## Calculated Debye temperature, Young's modulus and Poisson's ratio of crystals of space group I-4

The table lists the Debye temperature, Young's modulus and Poisson's ratio of 14 crystals of space group I-4, calculated with MACE-MPA-0 in MACE. Some of the crystals exist only on paper. The calculations do not settle which can be made.

| crystal | elastic Debye temperature (K) | Young's modulus (GPa) | Poisson's ratio |
|---|---|---|---|
| Be2GeSnBi4 | 142 | 34.30 | 0.3659 |
| NaGa2AgSe4 | 176 | 30.57 | 0.3644 |
| AlPSe4 | 186 | 27.02 | 0.2503 |
| AlGaAg2Se4 | 201 | 43.27 | 0.3506 |
| GeSnS4 | 202 | 27.38 | 0.2410 |
| AgPbBO4 | 205 | 39.14 | 0.4068 |
| Na2GaInS4 | 232 | 32.69 | 0.3356 |
| AlGaAg2S4 | 253 | 50.58 | 0.3549 |
| Ba2WTeO8 | 268 | 64.27 | 0.3150 |
| SiGeS4 | 278 | 38.05 | 0.2240 |
| Ga4SiGeS2 | 293 | 66.41 | 0.3158 |
| Si4GeSnC2 | 336 | 74.36 | 0.3802 |
| Mg2SiSnP4 | 371 | 76.53 | 0.3352 |
| BaSrHfTiO6 | 520 | 236.28 | 0.2543 |

- The Young's modulus follows the Debye temperature in most cases: a higher Debye temperature, a higher Young's modulus.
- GeSnS4 and Be2GeSnBi4 do not follow this: GeSnS4 has the higher Debye temperature (202 K against 142 K), but its Young's modulus is lower (27.38 GPa against 34.30 GPa).
- A further exception: Na2GaInS4 has the higher Debye temperature (232 K against 201 K for AlGaAg2Se4), yet its Young's modulus is lower (32.69 GPa against 43.27 GPa).
- The Young's modulus ranges from 27.02 GPa for AlPSe4 to 236.28 GPa for BaSrHfTiO6.
- Splitting the table into the 3 crystals that contain oxygen and the rest gives mean Young's moduli of 113.23 GPa and 45.56 GPa.